## Films with (010) faces: calculated surface energy and work function

The table below lists the surface energy and work function of 11 films with (010) faces, calculated with PBEsol in GPAW.

| crystal | crystal structure | film | surface energy (J/m²) | work function (eV) |
|---|---|---|---|---|
| Ti5VC6(010) | C2/m | 4.5 Å | 3.9 | 3.9 |
| NbW3(010) | Cmmm | 6.7 Å | 3.4 | 4.9 |
| WMo(010) | Cmmm | 13.4 Å | 3.3 | 4.8 |
| NbMo(010) | Cmmm | 13.6 Å | 2.7 | 4.6 |
| PdPtSi2(010) | Pmc2_1 | 12.0 Å | 2.2 | 4.8 |
| TiMoSi2(010) | P2_1/m | 6.0 Å | 2.2 | 4.4 |
| NiPdSi2(010) | Pmc2_1 | 17.5 Å | 2.0 | 4.4 |
| Cu3Pt(010) | C2/m | 6.8 Å | 2.0 | 4.6 |
| TiSe(010) | Pnma | 6.8 Å | 1.2 | 4.0 |
| CuPtSn2(010) | Pnnm | 10.5 Å | 1.1 | 4.5 |
| NbTe2(010) | C2/m | 7.3 Å | 0.8 | 4.9 |

A mean work function of 4.1 eV is found for the 3 crystals that contain titanium, compared with 4.7 eV for the rest. Within this set, the surface energy does not follow the work function in any clear way.